For this sheet I ran CHGNet 0.3.0 calculations in the chgnet package on 10 crystals of space group I-4. The table gives the resulting mean nearest-neighbour distances. The column of mean atomic mass needs no calculation, since the formula determines it.

```json
[
  {"crystal": "BAsO4", "mean atomic mass (u)": 24.95, "mean nearest-neighbour distance (Å)": 1.52},
  {"crystal": "SiO2", "mean atomic mass (u)": 20.03, "mean nearest-neighbour distance (Å)": 1.62},
  {"crystal": "ScAsO4", "mean atomic mass (u)": 30.65, "mean nearest-neighbour distance (Å)": 1.75},
  {"crystal": "Zr2SiGeO8", "mean atomic mass (u)": 34.26, "mean nearest-neighbour distance (Å)": 1.80},
  {"crystal": "InAgMo2O8", "mean atomic mass (u)": 45.22, "mean nearest-neighbour distance (Å)": 1.91},
  {"crystal": "SrMgMoPbO6", "mean atomic mass (u)": 51.11, "mean nearest-neighbour distance (Å)": 2.10},
  {"crystal": "MnCu2SnS4", "mean atomic mass (u)": 53.62, "mean nearest-neighbour distance (Å)": 2.34},
  {"crystal": "Al2CdTe4", "mean atomic mass (u)": 96.68, "mean nearest-neighbour distance (Å)": 2.69},
  {"crystal": "Ga2CdTe4", "mean atomic mass (u)": 108.89, "mean nearest-neighbour distance (Å)": 2.70},
  {"crystal": "In2CdTe4", "mean atomic mass (u)": 121.78, "mean nearest-neighbour distance (Å)": 2.85}
]
```

In this table In2CdTe4 has the largest mean nearest-neighbour distance, 2.85 Å, and BAsO4 the smallest, 1.52 Å. Crystals with a higher mean atomic mass mostly have a larger mean nearest-neighbour distance as well. I note an exception in BAsO4 and SiO2: BAsO4 has the higher mean atomic mass (24.95 u, against 20.03 u for SiO2), while its mean nearest-neighbour distance of 1.52 Å is smaller than the 1.62 Å of SiO2.